For this exercise we take 9 films that contain zinc and tabulate their ionisation energy, surface energy, band gap and mean nearest-neighbour distance. Every value was calculated with PBEsol, using the unnamed plane-wave code.

| crystal | crystal structure | film | ionisation energy (eV) | surface energy (J/m²) | band gap (eV) | mean nearest-neighbour distance (Å) |
|---|---|---|---|---|---|---|
| MgZn3O4(010) | Cm | 8.1 Å | 5.9 | 1.1 | 1.698 | 1.916 |
| Sr2ZnBiP(010) | P2_1/m | 6.7 Å | 3.9 | 0.8 | 0.742 | 2.653 |
| ZnSnAsP(010) | Cc | 12.2 Å | 5.0 | 0.7 | 0.461 | 2.410 |
| ZnSe(11-20) | wurtzite | 6.0 Å | 5.9 | 0.4 | 2.319 | 2.387 |
| Zn4BeTe2Se3(100) | Imm2 | 8.1 Å | 5.3 | 0.4 | 1.738 | 2.394 |
| Zn3Hg2Se5(100) | Imm2 | 8.2 Å | 5.5 | 0.3 | 1.191 | 2.439 |
| MgZn2Cd2Te5(11-20) | R3m | 8.9 Å | 5.4 | 0.3 | 1.739 | 2.663 |
| Zn4HgTe2Se3(11-20) | R3m | 8.3 Å | 5.3 | 0.2 | 1.391 | 2.478 |
| HgZnTe2(11-20) | R3m | 11.1 Å | 5.0 | 0.2 | 0.893 | 2.650 |

Crystals with a larger band gap tend, on the whole, to have a higher ionisation energy as well. Compare Zn4BeTe2Se3(100) with Zn3Hg2Se5(100). The band gap of Zn4BeTe2Se3(100) is larger (1.738 eV against 1.191 eV), while its ionisation energy is lower (5.3 eV against 5.5 eV).